## Crystals of space group P-62m that contain germanium: computed elastic constant C11, density, elastic constant C33 and lattice parameter a

This entry collects elastic constant C11, density, elastic constant C33 and lattice parameter a of 8 crystals of space group P-62m that contain germanium, each obtained with SevenNet-0 in SevenNet.

```
crystal      C11 (GPa)  density (g/cm³)  C33 (GPa)  a (Å)
CoWGe           295.11           12.892        285  6.017
Ti3Co3Si2Ge     232.99            6.226        256  6.044
Hf3Co3Si2Ge     226.25           10.509        216  6.299
Zr3Co3Si2Ge     215.75            7.036        202  6.331
MgFeGe          123.87            5.620        125  6.334
Hf3Fe3Ge2Pb     152.73           11.779        130  6.535
TiReGe          265.50           11.287        208  7.014
Ta3V7Ge6        277.42            9.338        244  7.383
```

The elastic constant C33 ranges from 125 GPa for MgFeGe to 285 GPa for CoWGe. The elastic constant C33 tends to follow the elastic constant C11: a higher elastic constant C11 usually comes with a higher elastic constant C33. The tendency does not hold for TiReGe and Ti3Co3Si2Ge. With a higher elastic constant C11 (265.50 GPa against 232.99 GPa), TiReGe still has a lower elastic constant C33 (208 GPa against 256 GPa). In Ti3Co3Si2Ge 256 GPa, Zr3Co3Si2Ge 202 GPa, Hf3Co3Si2Ge 216 GPa, one element moves down its group, and the elastic constant C33 rises at some steps and falls at others. The 4 crystals that contain cobalt have a mean elastic constant C33 of 240 GPa, the others one of 177 GPa.